# A look at the formation energy and effective hole mass of crystals that contain bismuth

Here are 15 crystals that contain bismuth, each with its formation energy and effective hole mass. None of these numbers is measured. They come from r2SCAN+rVV10 calculations that I ran in VASP 6.6.1.

| crystal | structure | formation energy (eV/atom) | hole mass (mₑ) |
|---|---|---|---|
| GeBi3SbSe7 | P3m1 | -0.359 | 0.26 |
| GeBi2Sb2Te7 | P3m1 | -0.171 | 0.14 |
| Zn3Bi2S2Cl8 | C2/m | -1.098 | 1.58 |
| GeBi3SbS7 | P3m1 | -0.386 | 0.62 |
| GeBi2Sb2Se7 | P3m1 | -0.320 | 0.26 |
| ScGeBi3Te7 | P3m1 | -0.456 | 0.28 |
| LaAl2BiO6 | P-3m1 | -2.792 | 1.93 |
| Bi4Sb2Te8S | C2/m | -0.240 | 0.16 |
| VBiC2 | R3m | 0.842 | 0.56 |
| NbSn2BiO6 | R3 | -1.853 | 0.60 |
| ScGe2BiTe5 | P3m1 | -0.466 | 0.21 |
| SnBiSbTe4 | R-3m | -0.226 | 0.16 |
| GeBiSb3Te7 | P3m1 | -0.144 | 0.09 |
| Ge2BiSbTe5 | P3m1 | -0.123 | 0.10 |
| GeBi4Te6S | P-3m1 | -0.259 | 0.20 |

Of all the crystals in the table, VBiC2 has the highest formation energy, 0.842 eV/atom. The lowest formation energy, -2.792 eV/atom, belongs to LaAl2BiO6. The formation energy and the effective hole mass largely move against each other: the higher the one, the smaller the other, as a rule. VBiC2 and Bi4Sb2Te8S break the pattern. With 0.842 eV/atom, VBiC2 has the higher formation energy (against -0.240 eV/atom for Bi4Sb2Te8S), while its effective hole mass of 0.56 mₑ is larger than the 0.16 mₑ of Bi4Sb2Te8S.